The table lists the calculated volume per atom and density of 13 crystals that contain zinc, obtained with Stillinger-Weber in LAMMPS. Mean atomic masses derive from the formulas, not from the calculations.

```
crystal        structure  mean atomic mass (u)  volume per atom (Å³)  density (g/cm³)
ZnHg3Se4              Cm                122.88                 26.70              7.6
ZnCdHgTe3             Cm                126.86                 31.90              6.6
Zn2HgTe2Se          Imm2                110.92                 28.14              6.5
Zn2Hg2SeS3            Pm                 88.39                 23.05              6.4
Zn3HgTe2Se2           Cm                101.23                 26.77              6.3
Zn2Cd3HgSe6           Cm                 95.20                 26.02              6.1
Zn5HgTe5S           P3m1                 99.80                 27.51              6.0
Zn3Cd4Te7           Imm2                109.93                 31.47              5.8
Zn2CdTe3              Cm                104.33                 30.12              5.8
ZnCd7Te4Se2S2         Pm                 99.04                 29.24              5.6
ZnCd9Hg2S12           Cm                 77.62                 24.44              5.3
ZnSe              P6_3mc                 72.18                 22.77              5.3
Zn8Te3Se3S2           Pm                 75.43                 24.25              5.2
```

A higher mean atomic mass tends to go with a higher density. Zn3Cd4Te7 departs from this: its mean atomic mass is higher than that of Zn2Hg2SeS3 (109.93 u against 88.39 u), yet its density is lower (5.8 g/cm³ against 6.4 g/cm³).

More room per atom, 31.47 Å³ in Zn3Cd4Te7 against 23.05 Å³ in Zn2Hg2SeS3, accounts for the lower density of Zn3Cd4Te7, despite its heavier atoms. Of the crystals listed, ZnHg3Se4 has the highest density (7.6 g/cm³) and Zn8Te3Se3S2 the lowest density (5.2 g/cm³). Averaged over the 8 crystals that contain mercury, the density is 6.3 g/cm³, compared with 5.5 g/cm³ for the rest.